## Crystals of three elements: density and Young's modulus

Listed are 10 crystals of three elements with their density and Young's modulus, as calculated with PBEsol in VASP.

| crystal | density (g/cm³) | Young's modulus (GPa) |
|---|---|---|
| HfSi5N8 (R-3m) | 5.6 | 464.85 |
| BaZrO3 (I4/mcm) | 6.2 | 201.42 |
| SiCO4 (C222_1) | 2.8 | 135.31 |
| GaCu6Sb (Pmm2) | 9.1 | 126.46 |
| Ge3SeS2 (P-3m1) | 5.0 | 125.08 |
| Mg2Sc6N (Fm-3m) | 3.0 | 103.65 |
| La3MgO (Pm-3m) | 5.9 | 87.03 |
| SrPbS2 (P4/mmm) | 5.7 | 79.26 |
| CaPb2P2 (P-3m1) | 6.4 | 49.10 |
| NaAg3I4 (P-43m) | 5.0 | 12.12 |

In this set, the density does not follow the Young's modulus in any clear way. The Young's modulus is highest for HfSi5N8, at 464.85 GPa, and lowest for NaAg3I4, at 12.12 GPa. With almost equal Young's modulus, 126.46 GPa for GaCu6Sb and 125.08 GPa for Ge3SeS2, the two differ clearly in density: 9.1 g/cm³ against 5.0 g/cm³.